Crystals that contain germanium: density of states near the Fermi level, mean nearest-neighbour distance, formation energy and density

Below are the density of states near the Fermi level, mean nearest-neighbour distance, formation energy and density of 10 crystals that contain germanium. We calculated them with r2SCAN, using VASP.

```
crystal     structure  DOS within 0.2 eV of the Fermi level (states/eV per atom)  mean nearest-neighbour distance (Å)  formation energy (eV/atom)  density (g/cm³)
LaAlGe         P4/nmm                                                      0.591                                 2.84                      -0.548            5.744
Mo3Ge        P6_3/mmc                                                      0.579                                 2.71                       0.029            9.788
Fe3Ge        P6_3/mmc                                                      0.536                                 2.52                      -0.054            8.138
V3GeSnC3         Pmm2                                                      0.504                                 2.03                       0.383            5.421
NiRu3Si3Ge         Pm                                                      0.385                                 2.40                      -0.501            8.021
Pd6Si2Ge          P-6                                                      0.203                                 2.48                      -0.648            9.782
Si4Ge4PbC        Imm2                                                      0.131                                 2.31                       0.310            5.018
Si4GeC3          Amm2                                                      0.092                                 1.96                       0.157            3.640
Ge6SnC           P3m1                                                      0.045                                 2.30                       0.254            5.569
Si2Ge5Sn3         R3m                                                      0.041                                 2.51                       0.092            4.992
```

Here mean nearest-neighbour distance and formation energy mostly move in opposite directions. A larger mean nearest-neighbour distance usually comes with a lower formation energy. Compare Mo3Ge and Pd6Si2Ge. Mo3Ge has the larger mean nearest-neighbour distance, 2.71 Å against 2.48 Å. But its formation energy, 0.029 eV/atom, is higher than the -0.648 eV/atom of Pd6Si2Ge. The same happens with Si4Ge4PbC and Si4GeC3. Of the two, Si4Ge4PbC has the larger mean nearest-neighbour distance: 2.31 Å as against 1.96 Å. But the formation energy of Si4Ge4PbC is higher than that of Si4GeC3, at 0.310 eV/atom as against 0.157 eV/atom. For the 4 crystals that contain carbon, the formation energy averages 0.276 eV/atom. For all the others it averages -0.272 eV/atom. Bear in mind that some of these crystals exist only on paper. Calculations of this kind cannot show which ones can be made.